For 10 crystals of space group R-3, the volume per atom and lattice parameter c listed here come from calculations with TM, carried out in VASP.

| crystal | volume per atom (Å³) | c (Å) |
|---|---|---|
| KTaO3 | 15.161 | 17.640 |
| CaPbO3 | 14.616 | 15.333 |
| CaSnO3 | 13.528 | 15.276 |
| Ni5AuSn6 | 17.531 | 15.228 |
| CaGeO3 | 11.740 | 15.160 |
| CaTiO3 | 12.236 | 14.999 |
| La2MgHfO6 | 12.943 | 13.725 |
| La2MgTiO6 | 12.125 | 13.447 |
| La2MgGeO6 | 11.717 | 13.330 |
| La2MgSiO6 | 11.017 | 13.136 |

The largest lattice parameter c in the table belongs to KTaO3, at 17.640 Å, while La2MgSiO6 sits at the other end with 13.136 Å. There is a general trend linking the two properties. Crystals whose lattice parameter c is larger mostly have a volume per atom that is larger too.

CaPbO3 and Ni5AuSn6 go against the tendency: CaPbO3 has the larger lattice parameter c of the two (15.333 Å against 15.228 Å), while its volume per atom is smaller (14.616 Å³ against 17.531 Å³). Also at odds with the trend are CaGeO3 and La2MgHfO6. The lattice parameter c of CaGeO3 is larger (15.160 Å against 13.725 Å for La2MgHfO6), and yet La2MgHfO6 shows a volume per atom of 12.943 Å³ while that of CaGeO3 is 11.740 Å³, so it is CaGeO3 whose volume per atom is smaller. Replacing a single element with the next one down its group of the periodic table raises the lattice parameter c at every step: CaGeO3 15.160 Å, CaSnO3 15.276 Å, CaPbO3 15.333 Å. CaSnO3 and Ni5AuSn6 are almost identical in lattice parameter c, at 15.276 Å and 15.228 Å, yet their volume per atom differs clearly: 13.528 Å³ against 17.531 Å³.